Using GPAW at the r2SCAN level, we have calculated the work function, density of states near the Fermi level and surface energy of 10 films with (100) faces. The results are collected in the table below.

| crystal | crystal structure | film | work function (eV) | DOS within 0.2 eV of the Fermi level (states/eV per atom) | surface energy (J/m²) |
|---|---|---|---|---|---|
| SrAl4(100) | I4/mmm | 8.8 Å | 3.7 | 0.38 | 0.9 |
| TlAuSe2(100) | I-4m2 | 5.5 Å | 5.1 | 0.71 | 0.1 |
| Pd4S(100) | P-42_1c | 5.1 Å | 5.1 | 1.00 | 1.0 |
| TaSiAs(100) | P4/nmm | 8.7 Å | 4.6 | 0.44 | 2.0 |
| NiCu6(100) | C2/m | 8.3 Å | 4.6 | 0.41 | 1.7 |
| Hf2SiC(100) | Imm2 | 7.7 Å | 3.8 | 0.70 | 1.8 |
| Cu5Pt(100) | C2/m | 10.5 Å | 4.5 | 0.36 | 1.7 |
| Ti2Mo3(100) | C2/m | 19.0 Å | 3.5 | 0.99 | 2.4 |
| Ba2Bi(100) | I4/mmm | 10.4 Å | 2.1 | 0.57 | 0.4 |
| PdPtSiGe(100) | Pmn2_1 | 7.2 Å | 4.7 | 0.37 | 1.4 |

For the crystals listed, knowledge of the work function gives little indication of the surface energy.